Computed Debye temperature and elastic constant C12 across crystals of space group F-43m

None of the values below were measured. The Debye temperature and elastic constant C12 of these 7 crystals of space group F-43m were calculated with PET-OMAD-S in UPET. Unlike the other columns, the mean atomic mass needs no calculation, since the formula alone fixes it.

| crystal | mean atomic mass (u) | elastic Debye temperature (K) | C12 (GPa) |
|---|---|---|---|
| MoTeS | 85.20 | 187 | 55.33 |
| WTeS | 114.50 | 198 | 54.71 |
| HfTeS | 112.72 | 167 | 28.70 |
| LiMgRhSn | 63.22 | 335 | 78.56 |
| Li2GaRh | 46.63 | 353 | 77.95 |
| Si7GeC8 | 22.83 | 1026 | 131.08 |
| Al2AsP | 39.96 | 423 | 58.51 |

Looking at Debye temperature alone, Si7GeC8 leads with 1026 K, and HfTeS trails with 167 K. Where the Debye temperature is higher, the mean atomic mass is mostly lower. The tendency has exceptions, among them WTeS and MoTeS. Although the Debye temperature of WTeS is higher, at 198 K against 187 K, its mean atomic mass is higher: 114.50 u against 85.20 u. For Debye temperature, the 3 crystals that contain sulfur average 184 K, against 534 K for the others.